### Calculated mean nearest-neighbour distance, density and formation energy for crystals that contain cobalt

This entry holds the mean nearest-neighbour distance, density and formation energy of 19 crystals that contain cobalt, as calculated with PBEsol in VASP.

```
crystal                mean nearest-neighbour distance (Å)  density (g/cm³)  formation energy (eV/atom)
Al2Co (I4_1/amd)                                     2.443             4.58                      -0.356
NbCoO4 (C2/m)                                        1.843             5.15                      -2.054
CoPd2Si6 (Immm)                                      2.345             5.59                      -0.404
CaCoNiSn2 (I-4m2)                                    2.653             6.66                      -0.297
Be2Fe2CoNiSi2 (P-4m2)                                2.298             6.66                      -0.603
Al4CoNi2Rh (Fmm2)                                    2.473             6.67                      -0.741
CoPdSi2 (P4mm)                                       2.330             7.38                      -0.541
Zr2CoCuSn2 (P3m1)                                    2.625             8.27                      -0.534
AlCo6Cu (P4/mmm)                                     2.461             8.51                      -0.014
AlCoNi6 (P4/mmm)                                     2.446             8.54                      -0.210
Fe9Co5Ni2 (P4/mmm)                                   2.423             8.62                       0.008
InCo (CsCl type)                                     2.664             9.92                       0.087
CoPtSi2 (P2_1)                                       2.352            10.36                      -0.527
CoNiRu (Cm)                                          2.484            10.56                       0.148
Co3NiRu3 (R3m)                                       2.493            10.78                       0.181
CoNi2Ir3Si3 (P3m1)                                   2.317            11.48                      -0.248
Fe2Co3Pt3 (R-3m)                                     2.427            14.34                       0.001
CoNi2Pt2 (R3m)                                       2.537            14.95                      -0.006
CoPt (P2/m)                                          2.567            16.29                      -0.043
```

The highest formation energy in the table belongs to Co3NiRu3 (0.181 eV/atom), the lowest to NbCoO4 (-2.054 eV/atom). In most pairs of crystals, the one with the higher formation energy also has the higher density. Compare Al2Co and Al4CoNi2Rh: formation energy -0.356 eV/atom and -0.741 eV/atom, density 4.58 g/cm³ and 6.67 g/cm³. Here the crystal with the higher formation energy has the lower density, against the trend. Fe9Co5Ni2 and CoNi2Ir3Si3 form another exception: Fe9Co5Ni2 has the higher formation energy (0.008 eV/atom against -0.248 eV/atom), yet its density, 8.62 g/cm³, is lower than the 11.48 g/cm³ of CoNi2Ir3Si3.

It should be kept in mind that calculations like these do not show which of the crystals can be made. Some have so far been described only on paper.